Calculated surface energy and mean nearest-neighbour distance of films that contain aluminium

Below are 12 films that contain aluminium with their surface energy and mean nearest-neighbour distance. Each value was computed in MACE at the MACE-MPA-0 level.

| crystal | crystal structure | film | surface energy (J/m²) | mean nearest-neighbour distance (Å) |
|---|---|---|---|---|
| Al5InSb6(10-10) | P31m | 6.5 Å | 0.409 | 2.6661 |
| GaAlAs2(11-20) | R3m | 8.0 Å | 0.610 | 2.4583 |
| Al2AsP(11-20) | P3m1 | 7.9 Å | 0.637 | 2.3599 |
| ZnAl2(001) | Immm | 16.9 Å | 0.832 | 2.7830 |
| ScAl2GaO6(10-10) | P-3m1 | 10.9 Å | 1.086 | 1.8907 |
| Al2Cu(111) | antifluorite | 13.2 Å | 1.139 | 2.4819 |
| MnAlPt(11-20) | P6_3/mmc | 4.3 Å | 1.459 | 2.6231 |
| HfAl2(10-10) | P6_3/mmc | 4.5 Å | 1.566 | 2.7047 |
| AlNi(110) | CsCl type | 10.1 Å | 1.574 | 2.4686 |
| TiAlCoNi(110) | P4mm | 8.4 Å | 1.758 | 2.4551 |
| Al3Ni2(10-10) | P-3m1 | 10.5 Å | 2.092 | 2.4099 |
| AlCo(110) | CsCl type | 10.0 Å | 2.105 | 2.4357 |

The mean nearest-neighbour distance gives no useful guide to the surface energy for these crystals. The 3 crystals that contain nickel have a mean surface energy of 1.808 J/m². The rest average 1.094 J/m².